### Computed density, volume per atom and formation energy for a set of crystals that contain platinum

The following table reports calculated density, volume per atom and formation energy for 11 crystals that contain platinum, obtained with r2SCAN in VASP 6.6.1.

| crystal | structure | density (g/cm³) | volume per atom (Å³) | formation energy (eV/atom) |
|---|---|---|---|---|
| MnPtBi | P4_2/mmc | 11.41 | 22.27 | −0.26 |
| YGaPt | P-62m | 10.02 | 19.54 | −1.19 |
| Pt2SiSn | Pmn2_1 | 12.89 | 17.30 | −0.59 |
| AgAuPt | C2/c | 16.64 | 16.63 | −0.01 |
| ZrTi6PtSi8 | Pm | 5.47 | 15.15 | −0.71 |
| Pt2Mo | Immm | 17.76 | 15.15 | −0.39 |
| CoPt6IrSi8 | Cm | 11.78 | 14.51 | −0.69 |
| Pt2W3Si4 | C2/m | 13.47 | 14.43 | −0.01 |
| Ni2Pt2W | C2/m | 17.08 | 13.44 | −0.21 |
| CoNiPt2Si4 | Pm | 9.66 | 13.32 | −0.60 |
| CdPt3O6 | Cmmm | 11.13 | 11.84 | −0.85 |

Of all entries, the density is highest for Pt2Mo, at 17.76 g/cm³, and lowest for ZrTi6PtSi8, at 5.47 g/cm³. In general, the formation energy increases with the density, so that a higher density mostly goes along with a higher formation energy. For Pt2Mo and Pt2W3Si4 the trend is reversed: Pt2Mo has the higher density of the two (17.76 g/cm³ against 13.47 g/cm³), while its formation energy is lower (−0.39 eV/atom against −0.01 eV/atom). Another deviation is found when YGaPt is compared with ZrTi6PtSi8. The higher density belongs to YGaPt (10.02 g/cm³, compared with 5.47 g/cm³ for ZrTi6PtSi8), but the formation energy of YGaPt, −1.19 eV/atom, is lower than that of ZrTi6PtSi8, −0.71 eV/atom. A mean density of 10.65 g/cm³ is found for the 5 crystals that contain silicon, and one of 14.01 g/cm³ for all others.